For 16 point defects in crystals that contain tungsten, the table gives the distance to the site's neighbours and density of states near the Fermi level as calculated with PBEsol in VASP.

| crystal | crystal structure | defect | mean distance to neighbours (Å) | DOS within 0.4 eV of the Fermi level (states/eV per atom) |
|---|---|---|---|---|
| WC | WC type | O-doped, −1.5% biaxial strain in the (0001) plane, cell of 36 atoms | 2.21 | 0.10 |
| WTe2 | – | 8.33% Nb, sheet | 2.81 | 0.24 |
| Ta2WMoSi8 | Cmm2 | 25% Nb | 2.65 | 0.25 |
| NbWSi3C5 | P3m1 | V-doped, cell of 40 atoms | 1.97 | 0.32 |
| WSiGe | P4/mmm | 25% Zn | 2.67 | 0.32 |
| TaWMo2N4 | P3m1 | 6.25% B | 2.19 | 0.33 |
| ZrWN2 | P-6m2 | Ti-doped, cell of 32 atoms | 2.03 | 0.39 |
| W2C | P-31m | 16.7% Ti | 2.10 | 0.43 |
| W2Mo3N5 | P-6m2 | 6.67% P | 2.37 | 0.49 |
| NbWO4 | Cmmm | 25% N | 1.99 | 0.50 |
| WMo | Pmmm | 6.25% Zr | 2.77 | 0.51 |
| ZrWC2 | P-6m2 | 11.1% Hf | 2.35 | 0.58 |
| Ru3WO8 | R-3 | 6.25% F | 2.08 | 0.58 |
| Ta2WMo2 | I4mm | 10% Pb | 2.85 | 0.61 |
| WN | wurtzite | 5.56% Ti | 2.02 | 0.66 |
| NbWTe2S2 | – | 16.7% Ta, sheet | 2.60 | 0.67 |

Ta2WMo2 with 10% Pb has the largest distance to the site's neighbours in the table (2.85 Å), and V-doped NbWSi3C5 has the smallest distance to the site's neighbours (1.97 Å). Across the table, the density of states near the Fermi level gives no clear indication of the distance to the site's neighbours.